# Calculated volume per atom and density of crystals that contain carbon

The volume per atom and density given here for 8 crystals that contain carbon were obtained by calculation, with optB88-vdW as the method and CP2K 2026.2 as the code. The mean atomic mass is taken from the chemical formula and does not depend on the calculations.

```
crystal	structure	volume per atom (Å³)	mean atomic mass (u)	density (g/cm³)
Si4Ge3Sn2C3	P3m1	17.4	50.31	4.796
Zr3HfC2N2	Cmmm	12.4	63.02	8.437
Zr2C	CdI2 type	17.2	64.82	6.244
HfTa2C3	Immm	11.5	96.07	13.906
Hf6AlSiC4	P-6m2	14.8	97.84	10.961
TaNb2C3	Immm	11.2	67.13	9.918
Si4SnC5	Cm	11.5	29.11	4.200
GeSnPbC	Pmm2	25.1	102.64	6.784
```

Comparing the columns shows that a higher mean atomic mass mostly accompanies a higher density, even if the pattern has exceptions. The comparison between HfTa2C3 and GeSnPbC departs from this pattern, since HfTa2C3 has the higher density, 13.906 g/cm³ against 6.784 g/cm³, while its mean atomic mass is lower, 96.07 u against 102.64 u.

That GeSnPbC is less dense than HfTa2C3 while having the heavier atoms is explained entirely by the space per atom. In GeSnPbC it is 25.1 Å³, in HfTa2C3 it is 11.5 Å³, and density is the mean atomic mass over the volume per atom. If the crystals that contain hafnium are taken separately, their 3 values of density average 11.101 g/cm³, whereas the others average 6.388 g/cm³. The highest density in this set belongs to HfTa2C3 (13.906 g/cm³), and the lowest density belongs to Si4SnC5 (4.200 g/cm³).